## Elastic constant C12, shear modulus and elastic constant C33 across crystals that contain niobium

Here are 10 crystals that contain niobium, each with its elastic constant C12, shear modulus and elastic constant C33. The numbers come from calculations with MACE-MPA-0, run in MACE 0.3.16.

```
crystal      structure  C12 (GPa)  shear modulus (GPa)  C33 (GPa)
NbPbAsO6          P312        105                   38     109.10
Nb3AlCuMo3          R3        123                   86     260.67
NbAl5Co4        P4/mmm        130                  103     273.91
Nb3Ga2Fe3C2      P-4m2        116                   71     326.04
TaNb3SiC3         P3m1        176                  125     334.76
Sr2HfNbO6         P4/m         99                   80     337.54
Nb5C2N3           R-3m        232                   73     344.49
Nb6WC2N5          P3m1        243                  119     609.58
TiNb2N3          P-6m2        216                  144     719.86
Ta3Nb5N8          P3m1        279                  173     791.17
```

- Look down the table, and a pattern appears. A higher elastic constant C12 generally goes with a higher elastic constant C33.
- Nb3AlCuMo3 and Sr2HfNbO6 go against this tendency. Nb3AlCuMo3 has the higher elastic constant C12, 123 GPa against 99 GPa. Yet its elastic constant C33 is lower, 260.67 GPa against 337.54 GPa.
- At the top of the elastic constant C12 scale sits Ta3Nb5N8, with 279 GPa. At the bottom sits Sr2HfNbO6, with 99 GPa.
- The mean elastic constant C12 comes to 242 GPa for the 4 crystals that contain nitrogen. It comes to 125 GPa for all the others.